## Calculated effective hole mass and minimum direct gap for crystals that contain yttrium

Each of the 10 crystals that contain yttrium in the table was calculated with LDA in Quantum ESPRESSO 7.5, and the columns give the effective hole mass and minimum direct gap that came out. Before these calculations, the structures had already been relaxed with PBEsol.

```
crystal	hole mass (mₑ)	minimum direct gap (eV)
Cs2YAgCl6 (Fm-3m)	0.8	4.0
YAlN2 (R-3m)	0.5	2.0
YBO3 (cubic perovskite)	0.7	3.8
YScAlN3 (Imm2)	0.4	1.0
YSc2Al3N6 (C2/m)	0.5	1.7
YScGaN3 (Imm2)	0.6	1.5
YNbO4 (P2/c)	1.7	3.7
YSc3B4O12 (R32)	2.4	4.7
YAlO3 (cubic perovskite)	0.7	3.4
YAlIn2N4 (P3m1)	0.7	0.9
```

Sorted from the largest effective hole mass to the smallest effective hole mass, the list starts with YSc3B4O12 at 2.4 mₑ and ends with YScAlN3 at 0.4 mₑ. Most crystals with a larger minimum direct gap also show a larger effective hole mass, but this holds as a tendency rather than a rule. Compare YAlN2 with YAlIn2N4. Although YAlN2 has a larger minimum direct gap (2.0 eV versus 0.9 eV), its effective hole mass is smaller (0.5 mₑ versus 0.7 mₑ). If we split the table into the 4 crystals that contain oxygen and the rest, the mean effective hole mass comes out at 1.4 mₑ and 0.6 mₑ respectively.